## Bulk modulus, mean nearest-neighbour distance and density in a set of elemental crystals

The following table holds calculated values. It gives the bulk modulus, mean nearest-neighbour distance and density for 13 elemental crystals. The calculations used EAM in LAMMPS 22 Jul 2025.

| crystal | structure | bulk modulus (GPa) | mean nearest-neighbour distance (Å) | density (g/cm³) |
|---|---|---|---|---|
| Pt | R-3m | 277.64 | 2.7700 | 21.497 |
| Pd | fcc | 194.71 | 2.7509 | 12.005 |
| Zr | fcc | 90.52 | 3.2044 | 6.511 |
| Mg | C2/m | 37.18 | 3.1774 | 1.774 |
| Cu | fcc | 137.88 | 2.5562 | 8.935 |
| Ag | P6_3/mmc | 104.09 | 2.8870 | 10.439 |
| Ru | fcc | 326.21 | 2.7253 | 11.726 |
| Au | hcp | 166.06 | 2.8760 | 19.203 |
| Re | fcc | 372.10 | 2.7554 | 20.902 |
| Ta | bcc | 192.43 | 2.8601 | 16.684 |
| Ag | hcp | 104.91 | 2.8758 | 10.538 |
| Zr | hcp | 97.09 | 3.1879 | 6.473 |
| Ag | fcc | 104.07 | 2.8920 | 10.473 |

The table shows a tendency. The mean nearest-neighbour distance mostly falls as the bulk modulus grows. Compare Pt with Cu. The bulk modulus is higher for Pt (277.64 GPa against 137.88 GPa). The mean nearest-neighbour distance is larger for Pt (2.7700 Å against 2.5562 Å). This runs against the tendency. The mean nearest-neighbour distance ranges from 2.5562 Å for Cu to 3.2044 Å for Zr (fcc).